Each row of the table is one of 9 crystals of space group P6/mmm. The columns give volume per atom and density, calculated with PBEsol and the unnamed program.

```
crystal   volume per atom (Å³)  density (g/cm³)
SrSi2                     22.0             3.61
YGa2                      20.2             6.26
ThNi2                     17.6            10.99
ThIr3B2                   13.7            16.79
ZrCo6Ge6                  12.8             8.82
HfCo6Ge6                  12.7             9.73
TiCo6Ge6                  12.5             8.58
ZrCo6Si6                  11.7             6.69
NiC6                       8.1             3.81
```

Does the density follow the volume per atom? For these crystals, no clear pattern emerges. To find the density, divide the mean atomic mass by the volume per atom. Take the mass in u and the volume in Å³. Then multiply by 1.6605 to obtain g/cm³. The volume per atom ranges from 8.1 Å³ for NiC6 to 22.0 Å³ for SrSi2. So SrSi2 has the largest value, and NiC6 has the smallest.